# Bulk modulus, mean nearest-neighbour distance and formation energy of crystals of space group Fm-3m that contain palladium: calculated values

The table lists the calculated bulk modulus, mean nearest-neighbour distance and formation energy of 11 crystals of space group Fm-3m that contain palladium, obtained at the PBEsol level with VASP.

| crystal | bulk modulus (GPa) | mean nearest-neighbour distance (Å) | formation energy (eV/atom) |
|---|---|---|---|
| TiPd7 | 204.59 | 2.74 | −0.331 |
| Fe3Pd | 196.38 | 2.52 | 0.115 |
| Pd7Sb | 192.60 | 2.78 | −0.245 |
| Au7Pd | 179.95 | 2.87 | −0.042 |
| LiPd7 | 176.86 | 2.72 | −0.151 |
| Cu6AuPd | 174.23 | 2.61 | −0.080 |
| Sr2ZrPdO6 | 172.79 | 2.14 | −2.494 |
| Pd6SnPb | 169.46 | 2.83 | −0.416 |
| Ba2ZrPdO6 | 167.33 | 2.18 | −2.517 |
| Cs2PdF6 | 17.28 | 2.20 | −2.174 |
| Cs2PdCl6 | 11.78 | 2.60 | −1.286 |

Where the formation energy was higher, the bulk modulus was usually higher too. One exception was Au7Pd compared with TiPd7. Its formation energy was higher, at −0.042 eV/atom versus −0.331 eV/atom, but its bulk modulus, at 179.95 GPa, was lower than the 204.59 GPa of TiPd7.